Point defects in crystals that contain aluminium compared by maximum gap near the Fermi level, maximum shift of a host atom and defect formation energy

Calculations with r2SCAN in the unnamed plane-wave code provided the maximum gap near the Fermi level, maximum shift of a host atom and defect formation energy of 10 point defects in crystals that contain aluminium, which are summarized in the table below.

| crystal | crystal structure | defect | max. gap near the Fermi level (eV) | max. shift of a host atom (Å) | defect formation energy (eV) |
|---|---|---|---|---|---|
| AlInBiAs | Pm | Bi-on-In antisite (site 1 of 2), cell of 32 atoms | 0.274 | 0.304 | 1.1 |
| AlIn2N3 | P3m1 | N vacancy (site 2 of 6), cell of 47 atoms | 0.750 | 0.296 | 3.7 |
| GaAlP2 | R3m | Ga-on-Al antisite, cell of 28 atoms | 0.958 | 0.016 | 0.1 |
| Ga3AlAs4 | P-43m | Ga-on-Al antisite, cell of 64 atoms | 1.259 | 0.002 | 0.3 |
| GaAlN2 | P3m1 | Al interstitial, +2% biaxial strain in the (0001) plane, cell of 33 atoms | 1.523 | 1.235 | 7.6 |
| AlGa2InO6 | R3 | O vacancy (site 1 of 2), cell of 39 atoms | 2.589 | 0.477 | 4.5 |
| NbAlO4 | Pbcn | O interstitial, cell of 49 atoms | 3.019 | 0.563 | 2.7 |
| LaYAl2O6 | Imm2 | Y-on-La antisite, cell of 60 atoms | 4.719 | 0.119 | -0.1 |
| AlGaO3 | R32 | Al-on-Ga antisite, cell of 40 atoms | 5.054 | 0.063 | -3.1 |
| YAlO3 | Pnma | Al-on-Y antisite, cell of 40 atoms | 5.843 | 0.478 | 3.9 |

Comparing the maximum shift of a host atom with the maximum gap near the Fermi level across the table reveals no consistent pattern. The largest maximum gap near the Fermi level in the table belongs to the Al-on-Y antisite in YAlO3, at 5.843 eV, and the smallest to the Bi-on-In antisite in AlInBiAs, at 0.274 eV. Each defect is taken as neutral, and its energy is computed for atoms exchanged with the pure elements.